The table brings together 7 crystals that contain gold and their Fermi velocity and formation energy, every figure the result of a calculation with PBEsol, run in VASP 6.6.1.

| crystal | structure | mean Fermi velocity (×10⁵ m/s) | formation energy (eV/atom) |
|---|---|---|---|
| ScHfGaAu | F-43m | 2.1 | -0.5305 |
| KAuO2 | P-3m1 | 2.7 | -0.4362 |
| InAuTe2 | R-3m | 7.9 | -0.1570 |
| MnAlFeAu | F-43m | 4.8 | -0.1160 |
| AgAu2 | I4/mmm | 10.9 | -0.0401 |
| Ag3Au | P-6m2 | 12.8 | -0.0213 |
| CuAgAu2 | Heusler | 12.4 | 0.0119 |

CuAgAu2 has the highest formation energy in the table, 0.0119 eV/atom, and ScHfGaAu the lowest formation energy, -0.5305 eV/atom. On the whole, crystals with a higher formation energy also have a higher Fermi velocity, though the rule is not strict. One pair that breaks the pattern is MnAlFeAu and InAuTe2. Although MnAlFeAu has a higher formation energy (-0.1160 eV/atom, compared with -0.1570 eV/atom for InAuTe2), its Fermi velocity is lower (4.8 ×10⁵ m/s, compared with 7.9 ×10⁵ m/s). If the table is split in two, the 3 crystals that contain silver average -0.0165 eV/atom in formation energy, while the remaining ones average -0.3099 eV/atom.